Table: ionisation energy, band gap and electron affinity of films with (110) faces that contain arsenic

This table collects calculated ionisation energy, band gap and electron affinity for 6 films with (110) faces that contain arsenic. The calculations used HSE06 and were carried out in VASP. All structures had previously been relaxed with r2SCAN.

\begin{tabular}{lrrrrr}
\hline
crystal & crystal structure & film & ionisation energy (eV) & band gap (eV) & electron affinity (eV) \\
\hline
TiRhAs(110) & half-Heusler & 8.2 Å & 4.38 & 0.63 & 3.7 \\
Al7Sb2As5(110) & – & 14 Å, Sb at the surface & 5.20 & 0.99 & 4.2 \\
InAs(110) & zinc blende & 10.7 Å & 5.23 & 1.28 & 4.0 \\
In2SbAs(110) & I-42d & 8.9 Å & 5.09 & 1.36 & 3.7 \\
AlAs(110) & zinc blende & 8.0 Å & 5.85 & 1.90 & 4.0 \\
ScAsO4(110) & I4\_1/amd & 9.5 Å & 9.06 & 5.32 & 3.7 \\
\hline
\end{tabular}

Across the table, ScAsO4(110) is at the top end of the ionisation energy range with 9.06 eV, and TiRhAs(110) is at the bottom end with 4.38 eV. As a rule, the band gap rises as the ionisation energy rises, although individual crystals deviate. Compare Al7Sb2As5(110) and In2SbAs(110): the ionisation energy is 5.20 eV for Al7Sb2As5(110) and 5.09 eV for In2SbAs(110), so Al7Sb2As5(110) has the higher ionisation energy. Its band gap is nevertheless smaller, at 0.99 eV against 1.36 eV.